For 13 point defects in crystals that contain germanium, the maximum gap near the Fermi level and change in volume per atom were calculated with PBE in GPAW 26.7.0 and collected in the table below.

```
crystal    crystal structure                                                              defect  max. gap near the Fermi level (eV)  change in volume (%)
Si5Ge                   P3m1                                           C-doped, cell of 36 atoms                               0.480                 -3.78
SiGe                    Imm2  P-doped, −1.2% biaxial strain in the (110) plane, cell of 32 atoms                               0.456                 -0.09
Si4Ge                     Cm                                                            16.7% Ga                               0.550                  0.20
Si5GeSn2                  Pm                                          Al-doped, cell of 32 atoms                               0.255                  0.29
Si13Ge3                   Pm                                                            3.85% Ga                               0.370                  0.69
GeTe                     R3m                                                            6.25% Sb                               0.304                  0.82
Si2Ge                     Pm                                                            6.25% Ga                               0.350                  0.84
Si7Ge3                  Imm2                                                            7.14% Ga                               0.333                  1.08
Si3Ge4                   R3m                                          Sn-doped, cell of 42 atoms                               0.399                  1.13
Si5Ge3C2                  C2                                          Sn-doped, cell of 30 atoms                               0.615                  1.72
Si5Ge3                    Cm                                                            8.33% Bi                               0.273                  1.94
SiGeSe2S2                 C2                                          Br-doped, cell of 36 atoms                               0.703                  2.41
Si3GeO8                 C2/m                                          Ag-doped, cell of 36 atoms                               2.470                  4.23
```

The maximum gap near the Fermi level and the change in volume per atom showed no evident connection among these crystals. Of the crystals listed, Ag-doped Si3GeO8 had the largest change in volume per atom, 4.23 %, and C-doped Si5Ge had the smallest change in volume per atom, -3.78 %.